Substitution energy, change in volume per atom and distance to the site's neighbours for a set of indium-doped crystals

For 7 indium-doped crystals, the substitution energy, change in volume per atom and distance to the site's neighbours below were calculated with PBE in VASP 6.6.1.

| crystal | crystal structure | defect | substitution energy (eV) | change in volume (%) | mean distance to neighbours (Å) |
|---|---|---|---|---|---|
| Al4Co3Rh | Im-3m | In-doped, cell of 32 atoms | 2.102 | 2.0 | 2.59 |
| Na2ZnGeO4 | C2/m | In-doped, cell of 32 atoms | 1.170 | 4.5 | 2.20 |
| IrWO4 | Cmmm | In-doped, cell of 24 atoms | 1.072 | 1.7 | 2.18 |
| Si4Ge3C | P-43m | In-doped, cell of 32 atoms | 0.732 | 2.0 | 2.30 |
| AlGa5Sb6 | Cm | In-doped, cell of 24 atoms | 0.188 | 1.7 | 2.82 |
| MgAl | R-3m | In-doped, cell of 32 atoms | -0.100 | 1.5 | 3.11 |
| MgHg4S5 | R3m | In-doped, cell of 30 atoms | -0.722 | 0.8 | 2.53 |

As a tendency, the change in volume per atom is larger where the substitution energy is higher. The tendency does not hold for In-doped Al4Co3Rh against In-doped Na2ZnGeO4. With a substitution energy of 2.102 eV against 1.170 eV, In-doped Al4Co3Rh still has a change in volume per atom of 2.0 %, which is smaller than the 4.5 % of In-doped Na2ZnGeO4. The substitution energy ranges from -0.722 eV for In-doped MgHg4S5 to 2.102 eV for In-doped Al4Co3Rh.